**Band gaps in a set of crystals that contain bromine**

Using VASP with PBEsol, we calculated the band gaps for 9 crystals that contain bromine. The table shows what came out. The mean atomic mass in the table is not a result of the calculations. It follows directly from the formula.

| crystal | band gap (eV) | mean atomic mass (u) |
|---|---|---|
| Ce3CoBr3 (Pm-3m) | 0.00 | 103 |
| ZnBr2 (fluorite) | 0.00 | 75 |
| KAg4Br (I4/mcm) | 0.03 | 92 |
| K3SBr (Pm-3m) | 1.70 | 46 |
| KNaBr2 (R-3m) | 4.10 | 55 |
| RbBr (I4/mmm) | 4.11 | 83 |
| RbBr (P4mm) | 3.93 | 83 |
| CaScBr5 (P1) | 2.55 | 69 |
| MnBr3 (ReO3 type) | 0.00 | 74 |

The band gap is almost identical for KNaBr2 and RbBr (I4/mmm), 4.10 eV against 4.11 eV, yet their mean atomic masses differ clearly, 55 u against 83 u. We see no clear link between the band gap and the mean atomic mass among these crystals.